# Table of densities of states near the Fermi level: crystals that contain iridium

The densities of states near the Fermi level of 17 crystals that contain iridium were computed in VASP 6.6.1 at the rSCAN level and are listed here. The geometries used here were relaxed with PBE in an earlier step. The mean atomic mass is not a calculated result but follows from the formula.

| crystal | structure | mean atomic mass (u) | DOS within 0.2 eV of the Fermi level (states/eV per atom) |
|---|---|---|---|
| CoPtIr2Si4 | Pm | 93.85 | 0.215 |
| TiTaIr4 | F-43m | 166.28 | 1.292 |
| CsLaIrO4 | I4mm | 75.43 | 0.680 |
| KLaIrO4 | I4mm | 62.03 | 0.543 |
| NbIr | P4/mmm | 142.56 | 0.778 |
| NiPtIr2Si4 | Pm | 93.82 | 0.224 |
| HfIrSi2 | Pmma | 106.72 | 0.505 |
| RbLaIrO4 | I4mm | 68.66 | 0.583 |
| Li2ScTaIr4 | R-3m | 126.08 | 0.418 |
| V3IrO6 | R3m | 44.10 | 0.478 |
| Pt2IrMo3Si3 | P3m1 | 106.05 | 0.388 |
| Pt2Ir2Si3Ge | Pm | 116.44 | 0.139 |
| NiIrSi2 | Pmn2_1 | 76.77 | 0.162 |
| ScPdIr | Imma | 114.53 | 0.863 |
| Ta3NbIr4 | I4/mmm | 175.58 | 0.738 |
| NaLaIrO4 | I4mm | 59.73 | 0.517 |
| IrSn | NiAs type | 155.47 | 0.379 |

In this table, the density of states near the Fermi level and the mean atomic mass show no clear relation. Of all entries, TiTaIr4 reaches the highest density of states near the Fermi level (1.292 states/eV per atom) and Pt2Ir2Si3Ge the lowest (0.139 states/eV per atom).